Below are the volume per atom and formation energy of 11 crystals of three elements. They were calculated, not measured. The method was PBE, and the program was VASP.

```
crystal,structure,volume per atom (Å³),formation energy (eV/atom)
LiNbO3,R3c,10.9,-2.616
TaNb2C3,C2/c,11.3,-0.632
ZrTa2N3,P-62m,11.9,-1.263
Ca2GeO4,Pbam,12.2,-2.454
Ba3V2O7,I4/mmm,14.0,-2.702
CuRh2Sn,Heusler,15.0,-0.332
Hf3SnS8,P-4m2,21.1,-1.014
NaAgSe,Pnma,21.9,-0.629
Li3SbS4,P-43m,29.4,-0.787
Sr2CoAg,Pnma,29.4,0.120
Sc2TlBi3,P-6m2,31.1,-0.284
```

Sorted by volume per atom, the table starts with LiNbO3 at 10.9 Å³. It ends with Sc2TlBi3 at 31.1 Å³. The formation energy and the volume per atom tend to rise together. This holds for most, though not necessarily all, entries. TaNb2C3 does not fit this pattern when set beside Ba3V2O7. Its formation energy is higher, -0.632 eV/atom against -2.702 eV/atom. Its volume per atom is smaller, 11.3 Å³ against 14.0 Å³. The tendency also fails for CuRh2Sn relative to Li3SbS4. Here CuRh2Sn is the crystal with the higher formation energy, -0.332 eV/atom as opposed to -0.787 eV/atom. Its volume per atom, however, is smaller than that of Li3SbS4, with 15.0 Å³ as opposed to 29.4 Å³. Split the table into the 3 crystals that contain oxygen and the others. The mean volume per atom is 12.4 Å³ in the first group. It is 21.4 Å³ in the second. TaNb2C3 and NaAgSe are close in formation energy, with -0.632 eV/atom and -0.629 eV/atom. They are far apart in volume per atom, with 11.3 Å³ and 21.9 Å³.